The table below holds 11 crystals of two elements. Its columns give the density and volume per atom. The values come from calculations with PET-OMAD-S+D3(BJ) in UPET. Mean atomic mass needs no calculation of the crystal. The formula fixes it.

| crystal | structure | density (g/cm³) | volume per atom (Å³) | mean atomic mass (u) |
|---|---|---|---|---|
| RuAs2 | Pnnm | 8.634 | 16.086 | 83.64 |
| NbAs | I4_1md | 8.412 | 16.565 | 83.91 |
| HgSe | wurtzite | 8.328 | 27.871 | 139.78 |
| Rh2O3 | R-3c | 8.212 | 10.265 | 50.76 |
| SbO2 | C2/c | 6.864 | 12.399 | 51.25 |
| SnO2 | Pbca | 6.647 | 12.550 | 50.24 |
| GeC | wurtzite | 6.017 | 11.680 | 42.32 |
| MgCl2 | CdI2 type | 2.517 | 20.935 | 31.74 |
| ClF3 | Cmc2_1 | 2.469 | 15.547 | 23.11 |
| SiO2 | Pccn | 2.439 | 13.634 | 20.03 |
| Mg3P2 | Pn-3m | 2.179 | 20.555 | 26.97 |

For these crystals, the mean atomic mass and the volume per atom appear unrelated. The 4 crystals that contain oxygen have a mean volume per atom of 12.212 Å³. The others have a mean of 18.463 Å³.